# Crystals that contain gallium: density and volume per atom

Calculations with vdW-DF-cx in VASP 6.6.1 gave the density and volume per atom of 10 crystals that contain gallium. The table below shows the results. The mean atomic mass comes from the formula alone, not from the calculations.

| crystal | structure | density (g/cm³) | volume per atom (Å³) | mean atomic mass (u) |
|---|---|---|---|---|
| ScGaN2 | P3m1 | 4.6 | 12.858 | 36 |
| Ga2PN | P-3m1 | 5.9 | 13.025 | 46 |
| Mn2GaNiN | P4/mmm | 7.9 | 10.610 | 50 |
| AlGaNi2 | Heusler | 7.5 | 11.850 | 54 |
| AlGaCo2 | P4/mmm | 7.8 | 11.403 | 54 |
| AlGa3Sb2As2 | Cmm2 | 5.0 | 25.894 | 79 |
| GaInSe2 | P6_3mc | 5.3 | 26.816 | 86 |
| GaSb | zinc blende | 5.5 | 28.829 | 96 |
| AlGa3Bi2As2 | Cmm2 | 6.1 | 27.296 | 100 |
| GaInTe2 | P6_3mc | 5.6 | 32.501 | 110 |

Crystals with a higher mean atomic mass mostly have a larger volume per atom as well. AlGaCo2 goes against this tendency when set beside Ga2PN. Its mean atomic mass is higher (54 u against 46 u). Its volume per atom is smaller (11.403 Å³ against 13.025 Å³).

These calculations do not tell whether each crystal can be made. Some are known only on paper.